Computed density of states near the Fermi level, maximum shift of a host atom and outward shift of the neighbours of point defects in crystals that contain carbon

Using the unnamed code with PBEsol, the density of states near the Fermi level, maximum shift of a host atom and outward shift of the neighbours were calculated for 14 point defects in crystals that contain carbon, and the table below presents them side by side.

| crystal | crystal structure | defect | DOS within 0.4 eV of the Fermi level (states/eV per atom) | max. shift of a host atom (Å) | mean outward shift of neighbours (Å) |
|---|---|---|---|---|---|
| Si3C | Imm2 | Si vacancy (site 2 of 3), cell of 39 atoms | 0.121 | 0.4 | 0.233 |
| Ti2CN | C2/m | C vacancy, cell of 31 atoms | 0.312 | 0.1 | 0.100 |
| Zr4CN3 | P4/mmm | Zr vacancy (site 3 of 3), +2.4% biaxial strain in the (001) plane, cell of 31 atoms | 0.264 | 0.1 | 0.094 |
| Zr3HfCN3 | Amm2 | C vacancy, cell of 31 atoms | 0.301 | 0.1 | 0.075 |
| TiTaC2 | R-3m | Ti vacancy, cell of 27 atoms | 0.244 | 0.1 | 0.061 |
| TaNbC2 | R-3m | Nb vacancy, cell of 27 atoms | 0.281 | 0.1 | 0.029 |
| Zr2W2C3 | R3m | C vacancy (site 1 of 3), cell of 27 atoms | 0.385 | 0.0 | 0.015 |
| V3Al2WC2 | P3m1 | V-on-Al antisite (next to 6 Al, 3 V and 3 W), cell of 32 atoms | 0.576 | 0.0 | 0.000 |
| Ti4C3N | R-3m | C-on-N antisite, cell of 32 atoms | 0.196 | 0.0 | -0.007 |
| Hf3Al4C6 | R-3m | Al-on-Hf antisite (site 2 of 2), cell of 52 atoms | 0.154 | 0.0 | -0.014 |
| Zr5Al2C3 | R-3m | Al-on-Zr antisite (site 1 of 3), cell of 30 atoms | 0.355 | 0.1 | -0.026 |
| Hf5TaCN5 | P3m1 | N vacancy (site 1 of 5), cell of 35 atoms | 0.302 | 0.1 | -0.029 |
| Ti6Ga2C | P4/mmm | Ti vacancy (12-fold site), cell of 35 atoms | 0.973 | 0.2 | -0.032 |
| Si9GeC4 | Cm | C vacancy (site 1 of 4), cell of 41 atoms | 0.153 | 0.8 | -0.218 |

The Si vacancy in Si3C stands out with an outward shift of the neighbours of 0.233 Å, the largest in the table, while the outward shift of the neighbours of the C vacancy in Si9GeC4, at -0.218 Å, is the smallest. For this set of crystals, the density of states near the Fermi level and the outward shift of the neighbours vary largely independently of one another. Although the Al-on-Hf antisite in Hf3Al4C6 and the C vacancy in Si9GeC4 hardly differ in density of states near the Fermi level (0.154 states/eV per atom and 0.153 states/eV per atom), they are clearly apart in outward shift of the neighbours, the values being -0.014 Å for the Al-on-Hf antisite in Hf3Al4C6 and -0.218 Å for the C vacancy in Si9GeC4.